## Table of maximum zone-centre phonon frequency without LO shift, mean nearest-neighbour distance and density for crystals of space group Pmm2 that contain oxygen

We calculated the maximum zone-centre phonon frequency without LO shift, mean nearest-neighbour distance and density of 15 crystals of space group Pmm2 that contain oxygen with PET-OMat-S. The calculations were run in UPET 0.3.1, and the results are collected in the table below.

```
crystal,"max. phonon at Γ, no LO shift (cm⁻¹)",mean nearest-neighbour distance (Å),density (g/cm³)
Na2TiMoO6,796.6,1.9444,3.9
MoTeO6,847.6,1.8629,4.7
MgZn3O4,531.7,1.9960,4.8
CaTi2PbO6,765.3,1.9742,5.4
WMoO6,915.8,1.8457,5.4
NbFeSn2O6,820.1,1.9844,5.6
Ba2VAlO6,685.1,2.0497,5.8
W3MoO12,988.5,1.8732,6.1
HfTiW2O10,940.0,1.9000,6.9
Ta3SbO10,852.0,1.9437,7.6
ZrHf2NbO8,668.2,2.0733,8.3
TaPb2BiO6,810.3,2.0981,8.5
AlRuBi2O6,658.8,2.0040,8.7
Hf2TaGeO8,688.8,2.0092,9.1
TaFePb2O6,691.5,2.0627,9.3
```

The mean nearest-neighbour distance and the maximum zone-centre phonon frequency without LO shift tend to run in opposite directions here. Where the mean nearest-neighbour distance is larger, the maximum zone-centre phonon frequency without LO shift is mostly lower. Compare TaPb2BiO6 with MgZn3O4: the mean nearest-neighbour distance of TaPb2BiO6 is larger (2.0981 Å against 1.9960 Å), while its maximum zone-centre phonon frequency without LO shift is higher (810.3 cm⁻¹ against 531.7 cm⁻¹). This runs against the tendency. For the 3 crystals that contain tungsten, the mean maximum zone-centre phonon frequency without LO shift comes to 948.1 cm⁻¹. The remaining crystals give a mean of 734.7 cm⁻¹. Among these crystals the maximum zone-centre phonon frequency without LO shift is highest for W3MoO12 and lowest for MgZn3O4, with values of 988.5 cm⁻¹ and 531.7 cm⁻¹.